This table holds calculated values of the elastic constant C44 and transverse speed of sound for 16 crystals of three elements. The calculations were done in SevenNet 0.13.0 at the SevenNet-0 level.

```json
[
  {"crystal": "TlBiTe2", "structure": "R-3m", "C44 (GPa)": 17.21, "transverse speed of sound (km/s)": 1.27},
  {"crystal": "TaNbMo4", "structure": "F-43m", "C44 (GPa)": 35.55, "transverse speed of sound (km/s)": 1.60},
  {"crystal": "ScInSe2", "structure": "R3m", "C44 (GPa)": 11.34, "transverse speed of sound (km/s)": 1.72},
  {"crystal": "Al2GaSb3", "structure": "P3m1", "C44 (GPa)": 15.85, "transverse speed of sound (km/s)": 1.95},
  {"crystal": "LiSbF4", "structure": "R-3m", "C44 (GPa)": 27.74, "transverse speed of sound (km/s)": 1.96},
  {"crystal": "Fe2CoPd", "structure": "P-6m2", "C44 (GPa)": 35.68, "transverse speed of sound (km/s)": 2.00},
  {"crystal": "LaSmCl6", "structure": "P-6", "C44 (GPa)": 25.43, "transverse speed of sound (km/s)": 2.06},
  {"crystal": "CoNiPd2", "structure": "P-6m2", "C44 (GPa)": 41.86, "transverse speed of sound (km/s)": 2.18},
  {"crystal": "Nb2V3Mo", "structure": "R-3m", "C44 (GPa)": 35.99, "transverse speed of sound (km/s)": 2.22},
  {"crystal": "Zn3CdO4", "structure": "P-43m", "C44 (GPa)": 51.35, "transverse speed of sound (km/s)": 2.34},
  {"crystal": "V6AlSn", "structure": "Pm-3", "C44 (GPa)": 48.62, "transverse speed of sound (km/s)": 2.67},
  {"crystal": "CaTa2O6", "structure": "P4_2/mnm", "C44 (GPa)": 47.23, "transverse speed of sound (km/s)": 3.15},
  {"crystal": "NdCuO3", "structure": "cubic perovskite", "C44 (GPa)": 75.83, "transverse speed of sound (km/s)": 3.30},
  {"crystal": "NbSiC2", "structure": "P6_3mc", "C44 (GPa)": 48.63, "transverse speed of sound (km/s)": 3.71},
  {"crystal": "YGa3N4", "structure": "Pm-3m", "C44 (GPa)": 107.33, "transverse speed of sound (km/s)": 3.98},
  {"crystal": "TiSiC2", "structure": "R3m", "C44 (GPa)": 51.97, "transverse speed of sound (km/s)": 4.40}
]
```

There is a general tendency for the elastic constant C44 to be higher in crystals whose transverse speed of sound is higher. Not every pair follows this. Although ScInSe2 has a higher transverse speed of sound than TlBiTe2 (1.72 km/s against 1.27 km/s), its elastic constant C44 is lower (11.34 GPa against 17.21 GPa). YGa3N4 has the highest elastic constant C44 of the table, 107.33 GPa. At the other end is ScInSe2, with 11.34 GPa.